Using Quantum ESPRESSO with PBEsol, I calculated the maximum atomic spin moment and maximum gap near the Fermi level of 8 point defects in crystals that contain oxygen, and these are the values.

```
crystal,crystal structure,defect,max. spin moment of an atom (μB),max. gap near the Fermi level (eV)
Ca3MnO4,C2/m,"16.7% Sc, +0.5% biaxial strain in the (010) plane",3.993,0.5
ZnCoO3,R-3,"Mg-doped, cell of 40 atoms",0.673,0.6
MgZnO2,R-3m,"N-doped, −3% biaxial strain in the (0001) plane, cell of 28 atoms",0.384,2.4
V2O5,Pmmn,"V vacancy, cell of 27 atoms",0.333,0.4
AlGaO3,Cm,8.33% P,0.269,0.8
Na2CO3,C2/m,12.5% B,0.185,3.9
ZnCdSiO4,I2_12_12_1,"In-doped, cell of 28 atoms",0.169,1.6
SiO2,C2,"Ga-doped, cell of 24 atoms",0.142,5.3
```

At the top of the range in maximum atomic spin moment is Ca3MnO4 with 16.7% Sc with 3.993 μB, at the bottom Ga-doped SiO2 with 0.142 μB. Broadly, the maximum atomic spin moment falls as the maximum gap near the Fermi level rises across the table, though not in every case. Compared with the V vacancy in V2O5, Mg-doped ZnCoO3 has a larger maximum gap near the Fermi level (0.6 eV against 0.4 eV) and still a maximum atomic spin moment that is larger (0.673 μB against 0.333 μB). N-doped MgZnO2 likewise does not follow the tendency when compared with AlGaO3 with 8.33% P. Its maximum gap near the Fermi level is larger (2.4 eV versus 0.8 eV), but its maximum atomic spin moment is larger (0.384 μB versus 0.269 μB).